The table lists the elastic constant C11 and Poisson's ratio of 11 crystals that contain mercury. All values were calculated with PBE in VASP 6.6.1.

| crystal | C11 (GPa) | Poisson's ratio |
|---|---|---|
| CsHgIBr2 (P4/mmm) | 32.6 | 0.3359 |
| NaLiHg (P-6m2) | 35.3 | 0.3160 |
| Hg4Te3Se (P3m1) | 52.6 | 0.3428 |
| Mg5HgTe4Se2 (P3m1) | 55.7 | 0.3409 |
| HgS (zinc blende) | 61.3 | 0.3584 |
| Hg3TeSeS (P3m1) | 61.8 | 0.3543 |
| MgHgSe2 (P3m1) | 64.9 | 0.3518 |
| Zn2HgTe2Se (I-4m2) | 74.1 | 0.3147 |
| Mg3HgSeS3 (P3m1) | 75.8 | 0.3486 |
| ZnHgS2 (P3m1) | 81.7 | 0.3321 |
| HgSiPN (P3m1) | 139.7 | 0.2897 |

In this set, the Poisson's ratio does not follow the elastic constant C11 in any clear way. Of all entries, HgS shows the highest Poisson's ratio (0.3584). The lowest Poisson's ratio belongs to HgSiPN (0.2897). The mean Poisson's ratio is 0.3483 for the 4 crystals that contain sulfur. It is 0.3274 for the remaining ones. Some of these crystals exist only on paper. The calculations do not tell which of them can be made.